Crystals with the spinel structure that contain oxygen: minimum direct gaps

We calculate the minimum direct gaps of 7 crystals with the spinel structure that contain oxygen with HSE06, running VASP, and collect the results in this table. A prior relaxation with PBEsol provides the crystal structures for these calculations. We derive the mean atomic mass from the chemical formula, not from the calculations.

```
crystal  minimum direct gap (eV)  mean atomic mass (u)
ZnIn2O4                     2.95                  51.3
ZnGa2O4                     4.53                  38.4
Sc2ZnO4                     4.88                  31.3
Mg2GeO4                     5.14                  26.5
ZnAl2O4                     5.94                  26.2
Mg2TiO4                     6.33                  22.9
Mg2SiO4                     6.92                  20.1
```

Ranked by mean atomic mass, the crystals stand in exactly the opposite order to their ranking by minimum direct gap. The minimum direct gap declines at each step of the series ZnAl2O4 5.94 eV, ZnGa2O4 4.53 eV, ZnIn2O4 2.95 eV, in which one element descends its group.